Here are 16 tin-doped crystals with their maximum gap near the Fermi level, change in volume per atom and distance to the site's neighbours. Every value comes from a PBE+D3(BJ) calculation run in VASP 6.6.1.

```
crystal         crystal structure                      defect  max. gap near the Fermi level (eV)  change in volume (%)  mean distance to neighbours (Å)
BiI                          C2/m  Sn-doped, cell of 24 atoms                               0.336                 -1.08                             3.13
Bi2Sb2Te3Se3                  R3m  Sn-doped, cell of 30 atoms                               0.273                 -0.99                             2.93
Al2Cu2Bi2S3Cl8             P6_3/m  Sn-doped, cell of 34 atoms                               0.991                 -0.21                             2.82
Bi2Sb2Te3S3                   R3m  Sn-doped, cell of 30 atoms                               0.352                 -1.09                             2.82
BiSb3Te2Se4                    Pm  Sn-doped, cell of 30 atoms                               0.292                 -0.62                             2.82
SbBr3                         R-3  Sn-doped, cell of 32 atoms                               1.529                 -0.50                             2.81
Al4TeSeS2                    P3m1  Sn-doped, cell of 32 atoms                               0.338                 -0.35                             2.76
Sb2TeSeS                      R3m  Sn-doped, cell of 35 atoms                               0.488                 -0.49                             2.72
Al4Te2SeS                    P3m1  Sn-doped, cell of 32 atoms                               0.615                  0.80                             2.69
GaIn3S4                      P3m1  Sn-doped, cell of 32 atoms                               0.514                  0.79                             2.67
Ga2In2Se3S                   P3m1  Sn-doped, cell of 32 atoms                               0.264                  0.80                             2.67
Sb2S3                        Pnma  Sn-doped, cell of 40 atoms                               0.909                 -0.56                             2.63
AlPS4                       P-42c  Sn-doped, cell of 24 atoms                               1.180                  2.17                             2.59
HfS2                    CdI2 type  Sn-doped, cell of 27 atoms                               0.329                  0.89                             2.58
GaInS2                      P-6m2  Sn-doped, cell of 32 atoms                               0.698                  1.46                             2.58
SbPO4                      P2_1/m  Sn-doped, cell of 24 atoms                               1.694                  4.55                             1.99
```

Here change in volume per atom and distance to the site's neighbours pull in opposite directions. Where the change in volume per atom is larger, the distance to the site's neighbours is usually smaller. Sn-doped Al2Cu2Bi2S3Cl8 and Sn-doped Sb2S3 go against this trend. Sn-doped Al2Cu2Bi2S3Cl8 has the larger change in volume per atom (-0.21 % against -0.56 %), yet its distance to the site's neighbours is larger, at 2.82 Å against 2.63 Å. Of all the crystals here, Sn-doped BiI has the largest distance to the site's neighbours (3.13 Å) and Sn-doped SbPO4 the smallest (1.99 Å). On average, the distance to the site's neighbours is 2.90 Å for the 5 crystals that contain bismuth and 2.61 Å for the others.